**Calculated defect formation energy and outward shift of the neighbours for point defects in crystals that contain silicon**

For 10 point defects in crystals that contain silicon, SevenNet-0 calculations in SevenNet 0.13.0 yield the defect formation energy and outward shift of the neighbours shown in the table.

| crystal | crystal structure | defect | defect formation energy (eV) | mean outward shift of neighbours (Å) |
|---|---|---|---|---|
| Si2GeSnO8 | Cmm2 | Sn-on-Si antisite (site 2 of 2), cell of 24 atoms | 3.793 | 0.17 |
| Si5Ge2SnC4 | P3m1 | Si-on-Ge antisite (3-fold site), cell of 36 atoms | 0.177 | −0.05 |
| Si2GeN4 | I-42d | Si-on-Ge antisite, cell of 28 atoms | −2.229 | −0.10 |
| SiGeO4 | Cmmm | Ge-on-Si antisite, cell of 24 atoms | 3.074 | 0.07 |
| Ge2SiN4 | P2_1/m | Si-on-Ge antisite (site 1 of 2), cell of 28 atoms | −2.351 | −0.08 |
| SiC | NiAs type | Si vacancy, cell of 47 atoms | 1.026 | 0.09 |
| Mg2Si | antifluorite | Mg-on-Si antisite, cell of 48 atoms | 1.745 | 0.14 |
| Ni3PdSi4 | Pm | Si-on-Ni antisite (site 3 of 3), cell of 32 atoms | 1.362 | 0.07 |
| Co3PdSi4 | R3 | Co-on-Pd antisite, cell of 32 atoms | −0.496 | −0.07 |
| CeCu2Si2 | I4/mmm | Cu vacancy, cell of 24 atoms | 1.009 | −0.03 |

The Sn-on-Si antisite in Si2GeSnO8 tops the table in outward shift of the neighbours with 0.17 Å. The Si-on-Ge antisite in Si2GeN4 sits at the bottom with −0.10 Å. In general, where the outward shift of the neighbours is larger, the defect formation energy is higher too. The Si vacancy in SiC and the Ge-on-Si antisite in SiGeO4 go the other way. The Si vacancy in SiC has the larger outward shift of the neighbours, 0.09 Å against 0.07 Å, and still its defect formation energy is lower, 1.026 eV against 3.074 eV. Defect energies refer to neutral defects, with atoms exchanged with the pure elements.